For 12 films that contain hafnium I calculated work function and mean nearest-neighbour distance with r2SCAN. The runs were done in the unnamed plane-wave code, and the results are in the table.

```
crystal,crystal structure,film,work function (eV),mean nearest-neighbour distance (Å)
HfTa2C3(001),Immm,14.4 Å,4.16,2.2120
HfTa2Si6(001),C222,13.3 Å,4.16,2.5766
HfTiSi3Ge(100),–,"9 Å, Ge at the surface",4.07,2.5541
Hf2Au(110),I4/mmm,11.3 Å,3.91,2.8786
Hf5In4Sn6(0001),–,"13 Å, In at the surface",3.87,2.9597
ScHfCu2(110),P4/mmm,9.0 Å,3.85,2.6299
Zr2Hf13Si10(101),–,"8 Å, Zr at the surface",3.63,2.5998
HfNbO4(001),I4_1/a,7.8 Å,3.57,1.9588
Hf2Nb6Ru(101),–,"9 Å, Hf at the surface",3.42,2.7238
ZrHf(11-20),WC type,9.5 Å,3.12,3.0399
Hf4N3(100),I4/mmm,9.0 Å,2.82,2.1998
HfN(001),rock salt,6.8 Å,2.12,2.1983
```

HfTa2C3(001) and HfN(001) have nearly the same mean nearest-neighbour distance (2.2120 Å and 2.1983 Å) but clearly different work function (4.16 eV and 2.12 eV). Sorted by mean nearest-neighbour distance, the work function values are scattered without a clear pattern.